A table of crystals of space group I-42d with their band gaps

For 10 crystals of space group I-42d, the band gaps were calculated with mBJ, using VASP, and are collected in the table that follows. The structures on which these results rest had been relaxed with PBE beforehand. The column of mean atomic masses is derived from the formulas and not from the calculations.

| crystal | band gap (eV) | mean atomic mass (u) |
|---|---|---|
| SiS2 | 4.2 | 30.7 |
| TiSi2N4 | 2.7 | 22.9 |
| InAgS2 | 1.4 | 71.7 |
| InCuSe2 | 0.3 | 84.1 |
| ZrSi2N4 | 3.4 | 29.1 |
| HfSi2N4 | 3.9 | 41.5 |
| GaCuSe2 | 0.8 | 72.8 |
| GaCuTe2 | 0.9 | 97.1 |
| SiSe2 | 3.1 | 62.0 |
| InAgSe2 | 0.9 | 95.2 |

The band gap ranges from 0.3 eV for InCuSe2 to 4.2 eV for SiS2. In most cases, the crystals whose mean atomic mass is higher are those whose band gap is smaller.

One exception is HfSi2N4. Its mean atomic mass of 41.5 u exceeds the 22.9 u of TiSi2N4, while its band gap, at 3.9 eV, is larger than that of TiSi2N4, at 2.7 eV. The band gap increases steadily along TiSi2N4 2.7 eV, ZrSi2N4 3.4 eV, HfSi2N4 3.9 eV, where one element is replaced by the next one down its group. The mean band gap is 3.5 eV among the 5 crystals that contain silicon and 0.9 eV among the rest.